Crystals of space group P6_3/mmc, with calculated minimum direct gaps

The table listed the minimum direct gaps of 9 crystals of space group P6_3/mmc, calculated with PBEsol in Quantum ESPRESSO. The mean atomic mass listed for each crystal followed from its formula and was not computed.

| crystal | mean atomic mass (u) | minimum direct gap (eV) |
|---|---|---|
| Li3Bi | 57.4 | 0.9 |
| LiTaTe2 | 110.8 | 1.0 |
| InAgO2 | 63.7 | 1.0 |
| Zn2GaInO5 | 43.9 | 1.2 |
| CrBeN2 | 22.3 | 1.6 |
| Ba3SrNb2O9 | 55.3 | 3.5 |
| CaCN2 | 20.0 | 3.5 |
| NaCl | 29.2 | 4.7 |
| NaF | 21.0 | 5.5 |

The largest minimum direct gap was calculated for NaF, at 5.5 eV, and the smallest minimum direct gap for Li3Bi, at 0.9 eV. Crystals with a larger minimum direct gap tended to have a lower mean atomic mass. The tendency did not hold for LiTaTe2 and Li3Bi. With a larger minimum direct gap (1.0 eV against 0.9 eV), LiTaTe2 nevertheless had the higher mean atomic mass of the two (110.8 u against 57.4 u).